The table below lists the density and minimum direct gap of 12 crystals of four elements, calculated with PBE in CP2K 2026.2.

| crystal | structure | density (g/cm³) | minimum direct gap (eV) |
|---|---|---|---|
| AlIn3As2P2 | Pm | 4.552 | 0.16 |
| CdGePN | P3m1 | 5.051 | 0.33 |
| YSc5InN7 | Cm | 5.102 | 1.10 |
| ScInCdO4 | R3m | 5.577 | 1.20 |
| Li2TaVO6 | R-3 | 5.607 | 1.55 |
| GaBSO2 | Ima2 | 3.416 | 1.72 |
| Li2ZnSnS4 | Pmn2_1 | 3.073 | 1.77 |
| HfSi2SnO8 | Pm | 6.455 | 2.12 |
| KNaPdH4 | I-4m2 | 2.445 | 2.16 |
| K2TaNbO6 | P4mm | 5.632 | 2.36 |
| Sr3ZnPtO6 | R-3c | 6.574 | 2.54 |
| Na2TaNbO6 | C2 | 4.976 | 3.89 |

Here the density varies without clear regard to the minimum direct gap. With 6.574 g/cm³, the density of Sr3ZnPtO6 is the highest in the table. That of KNaPdH4, 2.445 g/cm³, is the lowest.

PBE tends to give slightly larger volumes than measured, so the resulting densities are slightly too low.